# Calculated values of Debye temperature, Young's modulus and band gap across crystals of space group R-3m

The table that follows reports the Debye temperature, Young's modulus and band gap of 11 crystals of space group R-3m, each calculated with r2SCAN in VASP.

| crystal | elastic Debye temperature (K) | Young's modulus (GPa) | band gap (eV) |
|---|---|---|---|
| AgInTe2 | 184.71 | 54 | 0.0 |
| InSbTe2 | 198.75 | 57 | 0.0 |
| BaTiF6 | 345.04 | 72 | 5.0 |
| AlAg | 270.38 | 78 | 0.0 |
| TaPd | 278.01 | 176 | 0.0 |
| Y3InN4 | 550.02 | 260 | 1.3 |
| YSc2GaN4 | 642.05 | 267 | 0.9 |
| YSc2InN4 | 656.07 | 305 | 1.1 |
| YSc2AlN4 | 774.65 | 328 | 0.6 |
| Sc3AlN4 | 912.51 | 383 | 0.6 |
| MoB3 | 989.95 | 546 | 0.0 |

Among these crystals, MoB3 has the highest Debye temperature at 989.95 K, while AgInTe2 has the lowest at 184.71 K. In general, the Debye temperature is higher where the Young's modulus is higher, although the trend is not strict.

Compare AlAg with BaTiF6. The Young's modulus is higher for AlAg (78 GPa against 72 GPa), but the Debye temperature of AlAg is lower (270.38 K against 345.04 K). Averaged over the 4 crystals that contain scandium, the Debye temperature is 746.32 K, compared with 402.41 K for the remaining ones. Going down the group in the series YSc2AlN4 774.65 K, YSc2GaN4 642.05 K, YSc2InN4 656.07 K, the Debye temperature rises at some steps and falls at others.